Volume per atom and density for a set of crystals that contain oxygen

This table records the volume per atom and density calculated for 8 crystals that contain oxygen. VASP 6.6.1 was used with PBE throughout. No calculation was needed for the mean atomic mass, which followed from the formula.

```
crystal           volume per atom (Å³)  mean atomic mass (u)  density (g/cm³)
Ho2O (C2/m)                       20.0                115.29             9.58
KHf3O2 (P-6m2)                    18.9                101.09             8.90
Ga2CdO3 (P4/mmm)                  11.9                 49.98             6.99
HfSiO4 (I-4m2)                    11.5                 45.10             6.50
MgSnO4 (P4/mmm)                   11.3                 34.50             5.05
LaO4 (Im-3m)                      16.8                 40.58             4.02
MgO3 (Im-3m)                       9.1                 18.08             3.29
Si2O (Ama2)                       13.5                 24.06             2.97
```

The calculated volume per atom was largest for Ho2O (20.0 Å³) and smallest for MgO3 (9.1 Å³). In most cases, a larger volume per atom went with a higher mean atomic mass. LaO4 and Ga2CdO3 went against this. With a volume per atom of 16.8 Å³, LaO4 exceeded Ga2CdO3, at 11.9 Å³, yet the mean atomic mass of LaO4 was 40.58 u and thus lower than the 49.98 u of Ga2CdO3. The values for Si2O and HfSiO4 did not follow the tendency either. The volume per atom was 13.5 Å³ for Si2O and 11.5 Å³ for HfSiO4, so it was larger for Si2O, and yet the mean atomic mass of Si2O, at 24.06 u, was lower than the 45.10 u of HfSiO4.